Minimum direct gaps calculated for crystals that contain germanium

Using VASP 6.6.1, we computed the minimum direct gaps of 10 crystals that contain germanium at the HSE06 level. The results are listed in the table. All calculations were performed on structures that had previously been relaxed with PBE. The mean atomic mass is determined by the composition and is therefore not an outcome of the calculations.

| crystal | structure | minimum direct gap (eV) | mean atomic mass (u) |
|---|---|---|---|
| TiSi2GeN4O2 | P1 | 4.2 | 26.5 |
| Si3Ge2C5 | P3m1 | 4.2 | 29.0 |
| Ge3SnO8 | Immm | 2.7 | 38.7 |
| TiGe2SnO6 | P4/mmm | 3.1 | 40.8 |
| In2Ge2O7 | C2/m | 3.5 | 44.3 |
| SiGe7 | Amm2 | 0.7 | 67.1 |
| GeSnTeSe | Cm | 0.4 | 99.5 |
| Cs2Ge2I3Br3 | Pmmm | 1.1 | 103.1 |
| Ge2SnTe3 | Cm | 0.7 | 107.8 |
| Ge2BiSbTe5 | Cm | 0.3 | 123.8 |

For the majority of entries, a crystal whose mean atomic mass is higher than that of another has a smaller minimum direct gap. Comparing In2Ge2O7 and Ge3SnO8 shows a deviation from this behaviour, since In2Ge2O7 combines a higher mean atomic mass (44.3 u against 38.7 u) with a minimum direct gap that is larger (3.5 eV against 2.7 eV). The mean minimum direct gap is 0.5 eV among the 3 crystals that contain tellurium and 2.8 eV among the remaining ones.